**Computed band gap, electron affinity and ionisation energy across films with (100) faces**

The table below lists the band gap, electron affinity and ionisation energy of 9 films with (100) faces, all calculated with TPSS in VASP. Structure relaxation was done in an earlier step, using PBE.

<table>
<tr><th>crystal</th><th>crystal structure</th><th>film</th><th>band gap (eV)</th><th>electron affinity (eV)</th><th>ionisation energy (eV)</th></tr>
<tr><td>Mg5TeSe3S(100)</td><td>Imm2</td><td>8.6 Å</td><td>2.2</td><td>3.260</td><td>5.51</td></tr>
<tr><td>Cd5TeSe4(100)</td><td>I-4m2</td><td>6.7 Å</td><td>1.4</td><td>4.027</td><td>5.43</td></tr>
<tr><td>Ga4AsP2N(100)</td><td>–</td><td>8 Å, N at the surface</td><td>1.5</td><td>3.899</td><td>5.37</td></tr>
<tr><td>In5As2P3(100)</td><td>I-4m2</td><td>4.3 Å</td><td>1.7</td><td>3.498</td><td>5.18</td></tr>
<tr><td>Ga4SbAsP2(100)</td><td>–</td><td>8 Å, Sb at the surface</td><td>1.5</td><td>3.706</td><td>5.17</td></tr>
<tr><td>SiGe2(100)</td><td>Pmn2_1</td><td>6.0 Å, H-capped</td><td>1.6</td><td>3.170</td><td>4.76</td></tr>
<tr><td>SiSn(100)</td><td>Pmma</td><td>10.5 Å, H-capped</td><td>0.9</td><td>3.620</td><td>4.56</td></tr>
<tr><td>SrSnN2(100)</td><td>P4/nmm</td><td>8.0 Å</td><td>0.2</td><td>3.391</td><td>3.64</td></tr>
<tr><td>Ta2Nb3N5(100)</td><td>C2</td><td>5.2 Å</td><td>0.1</td><td>3.086</td><td>3.24</td></tr>
</table>

There is a general trend in the table for the ionisation energy to be higher where the band gap is larger. One exception is SiGe2(100). Its band gap is larger than that of Cd5TeSe4(100) (1.6 eV against 1.4 eV), yet its ionisation energy is lower (4.76 eV against 5.43 eV). At the upper end of the band gap range is Mg5TeSe3S(100), with 2.2 eV. At the lower end is Ta2Nb3N5(100), with 0.1 eV.